### Effective electron mass and minimum direct gap of crystals of four elements

The table lists the effective electron mass and minimum direct gap of 14 crystals of four elements, calculated with mBJ in VASP. Before these calculations, the structures were relaxed with r2SCAN. Unlike the other columns, the mean atomic mass is fixed by the chemical formula.

| crystal | electron mass (mₑ) | mean atomic mass (u) | minimum direct gap (eV) |
|---|---|---|---|
| RbAlSiO4 (P6_3) | 0.53 | 29 | 7.49 |
| MgZnAl4O8 (F-43m) | 0.43 | 23 | 6.30 |
| Ca2ZrSnO6 (I4/m) | 0.60 | 39 | 5.31 |
| BaCaHf2O6 (I4mm) | 0.74 | 63 | 5.13 |
| SrHfAl2O6 (I-42m) | 1.13 | 42 | 4.80 |
| MgGe2SnO7 (C2) | 0.41 | 36 | 4.75 |
| Zn4SiGeO8 (P3m1) | 0.41 | 35 | 4.24 |
| Ba2ZrSnO6 (P4/mmm) | 0.35 | 58 | 4.00 |
| NaTi2BiO6 (R3) | 1.74 | 42 | 3.48 |
| Mg2ZrHfO6 (P4/mmm) | 0.41 | 41 | 3.44 |
| KLaTi2O6 (Pmm2) | 1.03 | 37 | 3.23 |
| CaHgSO (P6_3mc) | 0.34 | 72 | 2.06 |
| Cd2PbTe2Se (Imm2) | 0.43 | 128 | 1.89 |
| Bi3AsTe5Se (Cm) | 0.17 | 142 | 0.81 |

The minimum direct gap ranges from 0.81 eV for Bi3AsTe5Se to 7.49 eV for RbAlSiO4. A higher mean atomic mass generally goes with a smaller minimum direct gap. An exception: BaCaHf2O6, with a higher mean atomic mass than KLaTi2O6 (63 u against 37 u), has a minimum direct gap of 5.13 eV, which is larger than the 3.23 eV of KLaTi2O6. Likewise, Ca2ZrSnO6 has a higher mean atomic mass than Zn4SiGeO8 (39 u vs. 35 u) and nevertheless a larger minimum direct gap (5.31 eV vs. 4.24 eV). For the 3 crystals that contain aluminium, the minimum direct gap averages 6.20 eV, compared with 3.49 eV for all others.